Crystals of two elements: calculated volume per atom and density

I calculated volume per atom and density for 14 crystals of two elements with r2SCAN, using the unnamed code. The results are collected in the table below. The column with the mean atomic mass comes from the formulas, not from the calculations.

| crystal | structure | volume per atom (Å³) | mean atomic mass (u) | density (g/cm³) |
|---|---|---|---|---|
| SiO2 | I4_1/amd | 8.5 | 20.03 | 3.90 |
| HgTe | P3_121 | 32.8 | 164.09 | 8.31 |
| FeSi | CsCl type | 10.1 | 41.97 | 6.87 |
| MgI2 | CdI2 type | 34.0 | 92.70 | 4.52 |
| CaF3 | I4/mmm | 11.2 | 24.27 | 3.58 |
| NaCl | P6_3/mmc | 26.9 | 29.22 | 1.80 |
| VGe3 | Pm-3n | 16.3 | 67.21 | 6.84 |
| BaS3 | P-42_1m | 25.2 | 58.38 | 3.85 |
| Ga3As | P6_3/mmc | 18.6 | 71.02 | 6.33 |
| TiB | zinc blende | 15.2 | 29.34 | 3.21 |
| Zr3O | P6_3/mmc | 17.9 | 72.42 | 6.73 |
| WS2 | P4_2/nmc | 17.4 | 82.65 | 7.87 |
| MnO2 | rutile | 9.2 | 28.98 | 5.25 |
| SnO2 | Cmm2 | 12.1 | 50.24 | 6.90 |

Crystals with a larger volume per atom mostly have a higher mean atomic mass as well. An exception is NaCl: its volume per atom (26.9 Å³) is larger than that of VGe3 (16.3 Å³), yet its mean atomic mass (29.22 u) is lower than that of VGe3 (67.21 u). I also find the tendency broken by BaS3 and WS2. The volume per atom of BaS3 is larger, 25.2 Å³ compared with 17.4 Å³, but its mean atomic mass of 58.38 u is lower than the 82.65 u of WS2. Of all the crystals, MgI2 has the largest volume per atom, at 34.0 Å³, and SiO2 has the smallest, at 8.5 Å³.